Computed densities of states near the Fermi level in crystals of space group P-62m

Using VASP with r2SCAN, I calculated the densities of states near the Fermi level of 13 crystals of space group P-62m, as listed below. Before these runs, the structures had already been relaxed with PBE. The mean atomic mass was not a result of the calculations but followed from the formula.

```
crystal,DOS within 0.2 eV of the Fermi level (states/eV per atom),mean atomic mass (u)
TiCoSi,0.690,45
NbReSi,0.643,102
MnNiP,0.587,48
LiLaNi,0.584,68
TiCrP,0.505,44
TiPdGe,0.446,76
ZrRuSi,0.426,73
Ni6Si2Ge,0.395,53
Ti3P2Se3,0.347,55
Pd6Si2Ge,0.226,85
Pt6Si2Ge,0.209,144
TaN,0.087,97
MgCuP,0.013,40
```

In terms of density of states near the Fermi level, TiCoSi was at the top with 0.690 states/eV per atom and MgCuP at the bottom with 0.013 states/eV per atom. I could not see any clear link between the density of states near the Fermi level and the mean atomic mass in these results. Down one group, the density of states near the Fermi level decreased at each step, as the series Ni6Si2Ge 0.395 states/eV per atom, Pd6Si2Ge 0.226 states/eV per atom, Pt6Si2Ge 0.209 states/eV per atom showed.